We calculate the Fermi velocity and density of states near the Fermi level of 6 crystals that contain nitrogen with HSE06 in the unnamed code and collect the values in the table below. The calculations start from structures already relaxed with r2SCAN.

```
crystal  structure  mean Fermi velocity (×10⁵ m/s)  DOS within 0.2 eV of the Fermi level (states/eV per atom)
TiN      NiAs type                             5.1                                                      0.247
VMoN2        P-6m2                             5.1                                                      0.398
ZrTiN2       P-6m2                             5.9                                                      0.231
TiN       P6_3/mmc                             6.0                                                      0.390
ThN      rock salt                             9.0                                                      0.393
TiN      rock salt                             9.1                                                      0.329
```

Sorting by the Fermi velocity leaves the density of states near the Fermi level without any clear pattern.